## Density, band gap, volume per atom and shortest interatomic distance of crystals that contain hydrogen

The table lists the density, band gap, volume per atom and shortest interatomic distance of 7 crystals that contain hydrogen, calculated with PBEsol in the unnamed plane-wave code.

```
crystal	structure	density (g/cm³)	band gap (eV)	volume per atom (Å³)	shortest distance (Å)
TiH2	I4/mmm	4.0	0.0	6.99	1.896
BaH2	P-3m1	5.5	0.0	13.96	2.264
Ca2FeH6	Fm-3m	2.8	1.4	9.24	1.588
InHO2	Pmn2_1	6.2	2.0	9.94	1.067
NaOH	P2_1/m	2.1	3.0	10.41	0.974
KH	NiAs type	1.5	3.2	21.96	2.804
MgH2	CdI2 type	1.4	3.3	10.18	1.956
```

The density and the band gap tend to move in opposite directions: a higher density usually comes with a smaller band gap. InHO2 and TiH2 run counter to this tendency. The density of InHO2 (6.2 g/cm³) exceeds that of TiH2 (4.0 g/cm³), whereas the band gap of InHO2 (2.0 eV) is larger than that of TiH2 (0.0 eV).